Table: volume per atom, formation energy and density of crystals that contain hafnium

We calculated volume per atom, formation energy and density for 11 crystals that contain hafnium. The method was r2SCAN and the program was VASP 6.6.1. The results are collected in the table below.

| crystal | structure | volume per atom (Å³) | formation energy (eV/atom) | density (g/cm³) |
|---|---|---|---|---|
| ZrHf2CN2 | P3m1 | 12.041 | −1.7550 | 11.22 |
| ThHfPd6 | P6_3/mmc | 17.162 | −0.8955 | 12.69 |
| HfTaC2 | P4/mmm | 11.711 | −0.9723 | 13.59 |
| ZrHfTiGeO8 | Pm | 18.334 | −3.0580 | 3.91 |
| HfTaB2 | P4/mmm | 12.901 | −0.6128 | 12.26 |
| ZrHf3Nb2N6 | P-3m1 | 11.359 | −1.7398 | 10.92 |
| ZrHfS4 | Pmmn | 20.558 | −1.5557 | 5.36 |
| Na2Hf3Cl8 | R3m | 22.883 | −1.7436 | 4.83 |
| HfSi2 | P6/mmm | 16.117 | −0.1264 | 8.06 |
| ZrHfTiSiS8 | I-4 | 19.298 | −1.2752 | 4.32 |
| ZrHfO4 | Pmmm | 12.638 | −3.8140 | 7.31 |

- The highest density in this set belongs to HfTaC2, and the lowest density belongs to ZrHfTiGeO8. Their values are 13.59 g/cm³ and 3.91 g/cm³.
- On the whole, a higher density goes with a smaller volume per atom in this table. A few crystals may not follow this.
- Not every pair fits. Compare ThHfPd6 (density 12.69 g/cm³, volume per atom 17.162 Å³) with ZrHf3Nb2N6 (density 10.92 g/cm³, volume per atom 11.359 Å³). The density is higher for ThHfPd6, and yet the volume per atom is larger.
- A simple rule links these quantities. Density equals mean atomic mass over volume per atom. For mass in u and volume in Å³, multiplying by 1.6605 gives g/cm³.

These results come from calculations alone. They do not show that all of the crystals can be made, and some have only ever existed on paper.